For each of 8 crystals of space group Pmm2 that contain carbon, the shear modulus and electron–phonon coupling constant were calculated with PBEsol, using the unnamed plane-wave code, and are entered in the table.

```json
[
  {"crystal": "RuW2MoC4", "shear modulus (GPa)": 252.8, "electron–phonon coupling λ": 0.36},
  {"crystal": "TaW2MoC4", "shear modulus (GPa)": 238.0, "electron–phonon coupling λ": 0.35},
  {"crystal": "VW2MoC4", "shear modulus (GPa)": 233.2, "electron–phonon coupling λ": 0.39},
  {"crystal": "VWC2", "shear modulus (GPa)": 203.3, "electron–phonon coupling λ": 0.66},
  {"crystal": "Ta2WMoC4", "shear modulus (GPa)": 197.6, "electron–phonon coupling λ": 0.96},
  {"crystal": "TaNbCN", "shear modulus (GPa)": 196.2, "electron–phonon coupling λ": 0.44},
  {"crystal": "VWSiC", "shear modulus (GPa)": 101.1, "electron–phonon coupling λ": 0.84},
  {"crystal": "Mo2SiC", "shear modulus (GPa)": 95.5, "electron–phonon coupling λ": 0.52}
]
```

Range of electron–phonon coupling constant: from 0.35 for TaW2MoC4 up to 0.96 for Ta2WMoC4. There is a general tendency here for a larger electron–phonon coupling constant to go with a lower shear modulus. Ta2WMoC4 goes against this: its electron–phonon coupling constant is larger than that of Mo2SiC (0.96 against 0.52), yet its shear modulus of 197.6 GPa is higher than the 95.5 GPa of Mo2SiC.